The table below lists electron affinity, layer spacing and ionisation energy for 13 sheets that contain tellurium, calculated with rev-vdW-DF2 in VASP.

```
crystal	form	electron affinity (eV)	layer spacing (Å)	ionisation energy (eV)
Bi2Sb2Te5Se	2 layers	4.779	10.22	5.16
In2Te5	2 layers	4.286	6.78	5.15
Sb4Te5Se	2 layers	4.660	10.13	4.98
GeBiSbTe4	2 layers	4.388	13.78	4.88
Sb6Te7Se2	2 layers	4.698	10.10	5.06
WTeS	2 layers	4.871	6.63	5.88
WTe2	4 layers	3.956	7.05	4.84
GeBi2Te4	2 layers	4.427	13.87	5.04
Sc4Te5Se	2 layers	5.093	9.94	5.51
WMoTe2S2	3 layers	4.095	6.89	5.14
GeSb2Te4	2 layers	4.376	13.90	4.74
MoTe2	3 layers	4.145	7.04	5.02
BiSb3Te2Se4	2 layers	5.004	9.79	5.49
```

The largest electron affinity in the table is that of Sc4Te5Se, at 5.093 eV, and the smallest is that of WTe2, at 3.956 eV. A higher ionisation energy mostly goes together with a larger electron affinity in this table. Against the tendency, In2Te5 shows a higher ionisation energy than Sb4Te5Se (5.15 eV against 4.98 eV) together with a smaller electron affinity (4.286 eV against 4.660 eV). Another exception is found for WMoTe2S2 and GeBiSbTe4. Although WMoTe2S2 has the higher ionisation energy (5.14 eV, against 4.88 eV for GeBiSbTe4), its electron affinity of 4.095 eV is smaller than that of GeBiSbTe4, which is 4.388 eV.